### Point defects in crystals that contain oxygen compared by change in volume per atom, maximum gap near the Fermi level and substitution energy

Listed below are 15 point defects in crystals that contain oxygen, each with its change in volume per atom, maximum gap near the Fermi level and substitution energy, all calculated with r2SCAN as implemented in VASP.

```
crystal	crystal structure	defect	change in volume (%)	max. gap near the Fermi level (eV)	substitution energy (eV)
ScTaO4	P2/c	Y-doped, cell of 24 atoms	2.3	4.640	-0.2
LiTaO3	R3c	Mg-doped, cell of 40 atoms	1.1	4.113	0.5
Mg2Hf3O8	P6_3mc	Cu-doped, cell of 26 atoms	-0.4	3.696	5.4
LaY2Sc3O9	Cm	Hf-doped, cell of 30 atoms	-1.3	3.622	1.5
YVO4	I4_1/amd	Nb-doped, cell of 36 atoms	1.6	3.414	-0.3
SnSiO4	P-42_1m	Ga-doped, cell of 24 atoms	-2.3	3.311	0.8
SiO2	P3_221	F-doped, cell of 27 atoms	5.6	2.620	2.7
TiGeO4	P-42_1m	Sc-doped, cell of 24 atoms	2.3	2.168	1.5
MgZn3O4	P3m1	Li-doped, cell of 32 atoms	-1.0	1.909	3.5
LiNbO3	R3c	Pt-doped, cell of 40 atoms	-0.9	1.879	9.8
Mg2ZnO3	P-3m1	Sb-doped, cell of 36 atoms	5.8	1.867	4.0
WO3	P4/nmm	Te-doped, cell of 32 atoms	-1.4	1.342	5.7
MgRh2O4	spinel	Ir-doped, cell of 28 atoms	0.6	1.219	1.1
GaAgO2	R-3m	S-doped, cell of 28 atoms	4.2	1.086	2.9
VMnCuO4	Cmcm	Ti-doped, cell of 28 atoms	-0.4	0.922	-1.0
```

The change in volume per atom ranges from -2.3 % for Ga-doped SnSiO4 to 5.8 % for Sb-doped Mg2ZnO3. Comparing the change in volume per atom with the substitution energy across the table reveals no consistent pattern.